**Ionisation energy and minimum direct gap across films that contain bismuth, computed values**

This report covers 7 films that contain bismuth. Their ionisation energy and minimum direct gap were obtained from PBE+D4 calculations carried out with VASP. Before these calculations, the structures had already been relaxed with PBEsol.

```
crystal           crystal structure    film  ionisation energy (eV)  minimum direct gap (eV)
Bi2O3(010)                   P2_1/c   4.0 Å                   5.262                      3.1
BiSeCl(001)                    Pnma  15.0 Å                   5.911                      1.8
Bi2SeO2(101)                 I4/mmm  11.1 Å                   4.544                      1.5
Bi2TeO2(101)                 I4/mmm   7.6 Å                   4.076                      1.2
BiSb3Te5Se(010)                  Cm   8.5 Å                   4.755                      0.9
AlBBiAs(11-20)                  R3m   7.9 Å                   4.616                      0.8
K2ZnCdBi2(11-20)              P-6m2   9.6 Å                   3.808                      0.6
```

In the minimum direct gap column the two ends are Bi2O3(010) and K2ZnCdBi2(11-20): Bi2O3(010) has the largest minimum direct gap with 3.1 eV, and K2ZnCdBi2(11-20) the smallest minimum direct gap with 0.6 eV. A higher ionisation energy is usually found in the crystals with a larger minimum direct gap, although not in every case.

The tendency does not hold for Bi2SeO2(101) and BiSb3Te5Se(010). The minimum direct gap of Bi2SeO2(101) is larger, 1.5 eV compared with 0.9 eV, but its ionisation energy, 4.544 eV, is lower than that of BiSb3Te5Se(010), 4.755 eV. For the 3 crystals that contain oxygen, the minimum direct gap averages 1.9 eV, compared with 1.0 eV for all the others.